The table below lists the mean nearest-neighbour distance, bulk modulus and longitudinal speed of sound of 13 crystals of space group C2/m, as calculated with SevenNet-0 in SevenNet. No calculation enters the mean atomic mass, which is determined by the formula of each crystal.

```
crystal      mean nearest-neighbour distance (Å)  mean atomic mass (u)  bulk modulus (GPa)  longitudinal speed of sound (km/s)
Cd2Pb3Se5                                 2.8815                 124.1                47.7                                3.17
TaNb4Ru5                                  2.6812                 105.8               207.4                                4.55
Cs2Ni2PdSe4                               2.6629                  89.5                16.7                                2.17
HfZn3Al2Ga                                2.8068                  71.2                78.0                                4.27
LaGa2Ag3O6                                2.0981                  58.2               111.7                                4.85
Fe3Ni4                                    2.4126                  57.5                79.4                                3.90
Cd4SiSnO8                                 1.9990                  51.7               129.4                                5.34
BaSrO4                                    1.8710                  48.2                49.0                                4.00
Sc3In2N5                                  2.2648                  43.5               182.5                                7.15
Al5Ni4Cu                                  2.4109                  43.3               133.9                                5.97
Fe2Sb2O7                                  1.9530                  42.5                60.8                                4.34
Ca2YRuO6                                  2.0840                  36.6               138.0                                6.74
AlGaFe2F10                                1.8695                  28.5                89.5                                6.11
```

The longitudinal speed of sound and the bulk modulus tend to increase together: where the longitudinal speed of sound is higher, the bulk modulus is mostly higher too. One departure from this pattern concerns AlGaFe2F10 and TaNb4Ru5. The longitudinal speed of sound of AlGaFe2F10 is higher (6.11 km/s against 4.55 km/s), while its bulk modulus is lower (89.5 GPa against 207.4 GPa). With 7.15 km/s, Sc3In2N5 shows the highest longitudinal speed of sound of the set, while Cs2Ni2PdSe4, with 2.17 km/s, shows the lowest.